For this report I calculated the elastic constant C33, band gap and formation energy of 10 crystals of space group I-42m, using PBE in VASP, and the results are gathered in the table below.

| crystal | C33 (GPa) | band gap (eV) | formation energy (eV/atom) |
|---|---|---|---|
| ZnBe3O4 | 256 | 4.3 | −2.3455 |
| Be3CdO4 | 203 | 3.0 | −2.1034 |
| Cs3NbO8 | 31 | 2.9 | −1.4366 |
| KNa2PS4 | 26 | 2.6 | −0.9304 |
| Zr2GeSnO8 | 267 | 2.3 | −2.4828 |
| Li3PSe4 | 31 | 1.9 | −0.7715 |
| Be3HgO4 | 211 | 1.6 | −1.8543 |
| Al4As3P | 109 | 1.4 | −0.5209 |
| Ca2GaCuSe4 | 64 | 0.8 | −1.0420 |
| In4As3P | 74 | 0.0 | −0.2376 |

On the whole, crystals with a higher formation energy have a lower elastic constant C33, although the pattern is not perfect. One exception concerns Al4As3P and Cs3NbO8. The formation energy is higher for Al4As3P (−0.5209 eV/atom) than for Cs3NbO8 (−1.4366 eV/atom), while the elastic constant C33 of Al4As3P, at 109 GPa, is higher than that of Cs3NbO8, at 31 GPa. Measured band gaps are usually larger than those calculated with PBE.